Mean nearest-neighbour distance, maximum zone-centre phonon frequency without LO shift and elastic constant C33 of crystals that contain vanadium

SevenNet calculations with SevenNet-l3i5 gave the mean nearest-neighbour distance, maximum zone-centre phonon frequency without LO shift and elastic constant C33 of the 18 crystals that contain vanadium set out in the table.

```
crystal	mean nearest-neighbour distance (Å)	max. phonon at Γ, no LO shift (cm⁻¹)	C33 (GPa)
VSiC2 (P6_3mc)	1.89	752.5	322.9
Ti3V3Si2C4 (P3m1)	2.16	647.2	325.4
NbVCN (P3m1)	2.13	810.1	542.8
TiV4CN4 (P3m1)	2.05	831.0	829.5
TiVPb2O6 (P4/mmm)	2.13	632.4	263.6
TiVO4 (I-4m2)	1.94	489.0	161.5
V2GaAg4Si (R-3m)	2.76	189.7	157.1
VCoB2 (I-4m2)	1.97	752.9	457.9
ZrVB2 (P4/mmm)	2.32	690.0	423.5
VWN2 (P4/mmm)	2.13	477.2	583.3
Ti3V3Al2C4 (P-3m1)	2.18	710.7	184.1
Ta2V3C5 (P-6m2)	2.15	784.6	699.8
Hf2VC3 (P-3m1)	2.23	642.4	437.8
NbVC (P3m1)	2.07	612.0	353.0
HfVCN (R3m)	2.15	660.5	503.9
TaVC2 (P4/mmm)	2.18	674.4	691.0
HfVCN (P4/mmm)	2.16	613.9	646.2
ZrVWC2 (R3m)	2.14	516.0	339.9
```

As far as this table goes, knowing the maximum zone-centre phonon frequency without LO shift of a crystal tells one little about its mean nearest-neighbour distance. Of the crystals listed, V2GaAg4Si has the largest mean nearest-neighbour distance, at 2.76 Å, whilst VSiC2 has the smallest, at 1.89 Å.